For 7 crystals of space group P321 that contain oxygen, the formation energy, density and lattice parameter a were calculated with r2SCAN using VASP, and the results are collected in the table below. The mean atomic mass column is taken from the formula rather than from the calculations.

| crystal | formation energy (eV/atom) | density (g/cm³) | a (Å) | mean atomic mass (u) |
|---|---|---|---|---|
| TiSiO4 | -3.115 | 2.099 | 5.25 | 23.3 |
| ZrTiSi2O8 | -3.155 | 2.310 | 5.29 | 26.9 |
| Si3GeO8 | -2.712 | 2.441 | 5.06 | 23.7 |
| ZrSiO4 | -3.184 | 2.504 | 5.31 | 30.6 |
| SiGeO4 | -2.386 | 2.727 | 5.10 | 27.5 |
| SnCO4 | -0.797 | 3.710 | 4.65 | 32.5 |
| HfSiO4 | -3.244 | 3.745 | 5.31 | 45.1 |

- The highest density in the table belongs to HfSiO4, at 3.745 g/cm³, and the lowest to TiSiO4, at 2.099 g/cm³.
- There is a broad tendency for a higher mean atomic mass to go with a higher density.
- Compare ZrTiSi2O8 with Si3GeO8: the former has the higher mean atomic mass, at 26.9 u against 23.7 u, but its density of 2.310 g/cm³ is lower than the 2.441 g/cm³ of Si3GeO8.
- ZrTiSi2O8 has the heavier atoms, yet Si3GeO8 is the denser crystal. This comes from the larger volume per atom of ZrTiSi2O8, 19.4 Å³ against 16.1 Å³.
- The density increases at each step along TiSiO4 2.099 g/cm³, ZrSiO4 2.504 g/cm³, HfSiO4 3.745 g/cm³, in which a single element is replaced by the next one down its group.